The table lists the band gap and lattice parameter a of 10 crystals of space group P-3m1 that contain tellurium, calculated with optB86b-vdW in VASP. We take the mean atomic mass from the formula. It is not a calculation result.

| crystal | band gap (eV) | mean atomic mass (u) | a (Å) |
|---|---|---|---|
| Re2TeSe3 | 0.0 | 122.82 | 3.3488 |
| Mo2TeSe3 | 0.3 | 92.74 | 3.3561 |
| WMoTe4 | 0.7 | 131.70 | 3.5303 |
| GaInTeSe | 0.0 | 97.78 | 4.0573 |
| GaTlTeSe | 0.0 | 120.17 | 4.0805 |
| Mn3CdTe4 | 0.0 | 98.45 | 4.1222 |
| Ga2Ge2Te5 | 0.0 | 102.52 | 4.1273 |
| Sc2Ge2Te5 | 0.6 | 97.02 | 4.1686 |
| Ge2Sb2Te5 | 0.3 | 114.09 | 4.2763 |
| Sb2Te3 | 0.2 | 125.26 | 4.2789 |

We see no clear trend linking the band gap to the lattice parameter a in these data. Averaged over the 4 crystals that contain selenium, the lattice parameter a is 3.7107 Å. The other crystals average 4.0839 Å.